Calculated ionisation energy, minimum direct gap and electron affinity for films that contain gallium

Here we have 12 films that contain gallium, and for each one the table lists the ionisation energy, minimum direct gap and electron affinity, which we calculated with PBE in SIESTA 5.4.2.

<table>
<tr><th>crystal</th><th>crystal structure</th><th>film</th><th>ionisation energy (eV)</th><th>minimum direct gap (eV)</th><th>electron affinity (eV)</th></tr>
<tr><td>Al2Ga2PN3(110)</td><td>Fmm2</td><td>9.5 Å</td><td>4.37</td><td>1.02</td><td>3.437</td></tr>
<tr><td>Ga3Sb2P(010)</td><td>Imm2</td><td>19.0 Å</td><td>4.39</td><td>0.31</td><td>4.098</td></tr>
<tr><td>GaIn4Sb5(010)</td><td>Cm</td><td>7.0 Å</td><td>4.49</td><td>0.62</td><td>4.156</td></tr>
<tr><td>Al3GaSb4(11-20)</td><td>R3m</td><td>8.8 Å</td><td>4.64</td><td>1.23</td><td>3.841</td></tr>
<tr><td>GaInSbP(11-20)</td><td>P3m1</td><td>6.4 Å</td><td>4.76</td><td>0.72</td><td>4.405</td></tr>
<tr><td>Ga3SbAs2(11-20)</td><td>P3m1</td><td>6.3 Å</td><td>4.79</td><td>0.54</td><td>4.459</td></tr>
<tr><td>Al2GaAs3(100)</td><td>I-4m2</td><td>10.0 Å</td><td>5.07</td><td>1.32</td><td>4.190</td></tr>
<tr><td>Ga3In2As5(100)</td><td>Imm2</td><td>4.2 Å</td><td>5.08</td><td>1.72</td><td>3.436</td></tr>
<tr><td>Al3Ga2As5(100)</td><td>Imm2</td><td>6.1 Å</td><td>5.12</td><td>0.65</td><td>4.765</td></tr>
<tr><td>AlGaInP3(11-20)</td><td>P3m1</td><td>8.0 Å</td><td>5.38</td><td>1.62</td><td>3.951</td></tr>
<tr><td>Al4GaP5(100)</td><td>I-4m2</td><td>7.8 Å</td><td>5.50</td><td>1.72</td><td>4.124</td></tr>
<tr><td>GaInO3(0001)</td><td>R-3</td><td>19.1 Å</td><td>6.07</td><td>1.57</td><td>4.523</td></tr>
</table>

Averaged over the 5 crystals that contain antimony, the minimum direct gap is 0.68 eV, while the others come to 1.37 eV. If you sort by minimum direct gap, you'll see that the ionisation energy mostly goes up along with it, so a larger minimum direct gap tends to come with a higher ionisation energy. If you compare Al2Ga2PN3(110) with Ga3SbAs2(11-20), it goes against the trend. Al2Ga2PN3(110) has the larger minimum direct gap (1.02 eV against 0.54 eV), and still its ionisation energy (4.37 eV) is lower than that of Ga3SbAs2(11-20) (4.79 eV).